### The surface energy, band gap, density of states near the Fermi level and mean nearest-neighbour distance of films with (11-20) faces

For 19 films with (11-20) faces, we calculated the surface energy, band gap, density of states near the Fermi level and mean nearest-neighbour distance with PBE, using the unnamed code, and gathered the results in the table.

```
crystal	crystal structure	film	surface energy (J/m²)	band gap (eV)	DOS within 0.2 eV of the Fermi level (states/eV per atom)	mean nearest-neighbour distance (Å)
AuPtSn2(11-20)	P-3m1	4.3 Å	0.53	0.0	0.3	2.71
CuAu(11-20)	WC type	7.1 Å	0.98	0.0	0.3	2.59
Li5Al4(11-20)	P-3m1	8.9 Å	0.84	0.0	0.3	2.70
In2CO(11-20)	P3m1	5.6 Å	0.94	0.0	0.3	2.16
AlAg(11-20)	R-3m	10.4 Å	0.81	0.0	0.4	2.76
Nb2CN(11-20)	R-3m	7.9 Å	2.62	0.0	0.4	2.11
HfNb2VC4(11-20)	R3m	7.9 Å	3.03	0.0	0.4	2.10
ZrTaN2(11-20)	P-6m2	6.1 Å	2.24	0.0	0.5	2.10
Nb3CN2(11-20)	P-6m2	9.0 Å	2.71	0.0	0.5	2.15
NbN(11-20)	NiAs type	7.5 Å	2.54	0.0	0.5	2.11
TaVC2(11-20)	R-3m	6.2 Å	3.15	0.0	0.6	2.03
Al2AsP(11-20)	R-3m	5.5 Å	0.95	0.0	0.6	2.54
MoN(11-20)	P6_3/mmc	5.7 Å	2.20	0.0	0.6	2.08
CoNiRuGe6(11-20)	P3m1	4.1 Å	0.92	0.0	0.6	2.41
TiNbAlC(11-20)	P6_3mc	7.7 Å	2.55	0.0	0.6	2.26
AlNi(11-20)	R-3m	6.8 Å	1.71	0.0	0.7	2.46
Ti2AlN(11-20)	P6_3/mmc	6.0 Å	2.19	0.0	0.7	2.18
MoP(11-20)	WC type	11.3 Å	2.39	0.0	0.7	2.43
TiNb3C2N2(11-20)	P-6m2	4.6 Å	2.82	0.0	0.8	2.02
```

Look down the table and a trend appears: crystals whose mean nearest-neighbour distance is larger usually have a surface energy that is lower. Not every crystal fits. Nb3CN2(11-20) has a mean nearest-neighbour distance of 2.15 Å and MoN(11-20) one of 2.08 Å, so the mean nearest-neighbour distance of Nb3CN2(11-20) is larger. Yet the surface energy of Nb3CN2(11-20) is higher: 2.71 J/m² against 2.20 J/m². Of all the crystals here, AlAg(11-20) has the largest mean nearest-neighbour distance (2.76 Å) and TiNb3C2N2(11-20) the smallest (2.02 Å). The mean nearest-neighbour distance barely differs between In2CO(11-20) (2.16 Å) and Nb3CN2(11-20) (2.15 Å), but the surface energy clearly does, at 0.94 J/m² and 2.71 J/m².